The table below gives the substitution energy, distance to the site's neighbours and change in volume per atom of 11 point defects in crystals that contain copper, all calculated with PBEsol in GPAW.

\begin{tabular}{lrrrrr}
\hline
crystal & crystal structure & defect & substitution energy (eV) & mean distance to neighbours (Å) & change in volume (\%) \\
\hline
Cu2ZnSnS4 & I-42m & Ca-doped, cell of 32 atoms & -1.691 & 2.6269 & 2.95 \\
Cu3SbS4 & I-42m & Si-doped, cell of 32 atoms & -1.672 & 2.1797 & -2.76 \\
VCu3S4 & I-42m & Ti-doped, cell of 32 atoms & -0.942 & 2.2766 & 0.80 \\
CoCuSi4 & R-3m & Fe-doped, cell of 24 atoms & 0.073 & 2.3009 & -0.21 \\
Al2Cu & P-3m1 & Li-doped, +2\% biaxial strain in the (0001) plane, cell of 27 atoms & 0.155 & 2.7419 & 0.74 \\
Cu3Se2 & Cmm2 & I-doped, cell of 30 atoms & 0.280 & 2.8665 & 2.52 \\
ZrCuSi2 & P4/nmm & Li-doped, cell of 32 atoms & 0.300 & 2.5041 & 0.13 \\
TaCu3Se4 & P-43m & Te-doped, cell of 32 atoms & 0.513 & 2.5864 & 0.87 \\
Cu & fcc & Co-doped, cell of 27 atoms & 0.620 & 2.5097 & -0.33 \\
Ga2Cu & P4/mmm & Pb-doped, cell of 24 atoms & 0.943 & 2.8482 & 3.67 \\
CuBr & zinc blende & Mn-doped, cell of 32 atoms & 1.265 & 2.5138 & 1.68 \\
\hline
\end{tabular}

On the whole, crystals with a larger change in volume per atom also have a larger distance to the site's neighbours, though not without exceptions. Take Ti-doped VCu3S4 and Co-doped Cu, which do not fit: the change in volume per atom of Ti-doped VCu3S4 is larger (0.80 %, against -0.33 % for Co-doped Cu), whilst its distance to the site's neighbours is smaller (2.2766 Å, against 2.5097 Å).

Comparing Mn-doped CuBr with Li-doped Al2Cu turns up another exception. The change in volume per atom of Mn-doped CuBr is larger at 1.68 %, against 0.74 % for Li-doped Al2Cu, whereas its distance to the site's neighbours is smaller, at 2.5138 Å against 2.7419 Å. The distance to the site's neighbours is largest for I-doped Cu3Se2, at 2.8665 Å, and smallest for Si-doped Cu3SbS4, at 2.1797 Å. These are neutral defects, and the energies are for atoms swapped with the pure elements.